Each of the 15 films that contain sulfur below was calculated with RPBE in VASP, and the table gives the resulting electron affinity and ionisation energy. Before these calculations, the structures had been relaxed with PBEsol.

```json
[
  {"crystal": "Pb5Se4S(110)", "crystal structure": "I4/mmm", "film": "12.1 Å", "electron affinity (eV)": 3.246, "ionisation energy (eV)": 4.24},
  {"crystal": "GeS2(110)", "crystal structure": "I-42d", "film": "9.8 Å", "electron affinity (eV)": 4.501, "ionisation energy (eV)": 6.57},
  {"crystal": "Ge2SeS(010)", "crystal structure": "Cm", "film": "3.8 Å", "electron affinity (eV)": 3.767, "ionisation energy (eV)": 4.85},
  {"crystal": "Sr2MgB2S6(100)", "crystal structure": "C2/m", "film": "14.5 Å", "electron affinity (eV)": 2.758, "ionisation energy (eV)": 4.37},
  {"crystal": "In2S3(0001)", "crystal structure": "R-3c", "film": "11.7 Å", "electron affinity (eV)": 5.710, "ionisation energy (eV)": 6.69},
  {"crystal": "ScAgS2(11-20)", "crystal structure": "R3m", "film": "7.4 Å", "electron affinity (eV)": 3.801, "ionisation energy (eV)": 5.54},
  {"crystal": "Pb6SeS5(010)", "crystal structure": "C2/m", "film": "12.6 Å", "electron affinity (eV)": 3.257, "ionisation energy (eV)": 4.33},
  {"crystal": "Cd3Te2S(110)", "crystal structure": "–", "film": "14 Å, S at the surface", "electron affinity (eV)": 4.229, "ionisation energy (eV)": 5.24},
  {"crystal": "Zn2SeS(11-20)", "crystal structure": "R3m", "film": "5.8 Å", "electron affinity (eV)": 3.439, "ionisation energy (eV)": 5.69},
  {"crystal": "ZnHgSeS(11-20)", "crystal structure": "P3m1", "film": "10.1 Å", "electron affinity (eV)": 4.221, "ionisation energy (eV)": 5.40},
  {"crystal": "CdHgS2(100)", "crystal structure": "Pmn2_1", "film": "4.2 Å", "electron affinity (eV)": 3.797, "ionisation energy (eV)": 5.77},
  {"crystal": "In2TeS(100)", "crystal structure": "Pmn2_1", "film": "4.2 Å", "electron affinity (eV)": 4.183, "ionisation energy (eV)": 5.22},
  {"crystal": "GeS(11-20)", "crystal structure": "R3m", "film": "7.5 Å", "electron affinity (eV)": 3.806, "ionisation energy (eV)": 4.76},
  {"crystal": "BaSeS3(001)", "crystal structure": "P2_1/m", "film": "6.8 Å", "electron affinity (eV)": 3.476, "ionisation energy (eV)": 4.88},
  {"crystal": "TiSnS4(110)", "crystal structure": "Imma", "film": "10.0 Å", "electron affinity (eV)": 5.180, "ionisation energy (eV)": 6.12}
]
```

Crystals with a higher ionisation energy mostly have a larger electron affinity as well, though not in every case. This does not hold for Zn2SeS(11-20) against GeS(11-20). With 5.69 eV its ionisation energy is higher than the 4.76 eV of GeS(11-20), but its electron affinity is smaller: 3.439 eV compared with 3.806 eV. No crystal here has an electron affinity above that of In2S3(0001), which is 5.710 eV, and none has one below that of Sr2MgB2S6(100), which is 2.758 eV.